# Distance to the site's neighbours and substitution energy for a set of point defects in crystals that contain tungsten

So far, 15 point defects in crystals that contain tungsten have been calculated with PET-MAD-S 1.6 in UPET, and their distance to the site's neighbours and substitution energy are listed in the table.

```
crystal,crystal structure,defect,mean distance to neighbours (Å),substitution energy (eV)
RuWO5,Pmma,"Ta-doped, cell of 28 atoms",1.964,-2.538
WB3,R-3m,"Al-doped, cell of 32 atoms",1.979,3.967
WMo3N4,P-3m1,"V-doped, cell of 32 atoms",2.170,-2.169
WMoC2,Pmm2,"B-doped, cell of 32 atoms",2.227,0.100
ZrWCO,R3m,"Nb-doped, cell of 28 atoms",2.285,0.925
WMoN2,P3m1,"S-doped, cell of 32 atoms",2.344,1.407
Nb4WCN4,P3m1,"S-doped, cell of 40 atoms",2.346,0.253
WN,WC type,"Ag-doped, cell of 36 atoms",2.375,0.714
W2MoSi6,C222,"Nb-doped, cell of 36 atoms",2.629,-0.278
WSiGe,I4mm,"V-doped, cell of 27 atoms",2.630,-0.504
WSi2,I4/mmm,"Ge-doped, cell of 27 atoms",2.677,5.074
Ir3W,P6_3/mmc,"Pt-doped, cell of 24 atoms",2.754,0.259
TaAl5CuW,P4/mmm,"Zn-doped, cell of 32 atoms",2.759,-0.581
WMo2,CdI2 type,"Ta-doped, cell of 27 atoms",2.768,-0.399
Ti2Al9W,P4/mmm,"Si-doped, cell of 24 atoms",2.792,0.379
```

For distance to the site's neighbours, the range runs from 1.964 Å for Ta-doped RuWO5 up to 2.792 Å for Si-doped Ti2Al9W. Across these crystals, distance to the site's neighbours does not follow substitution energy in any obvious way. Defect energies are given for neutral defects, with atoms exchanged with the pure elements.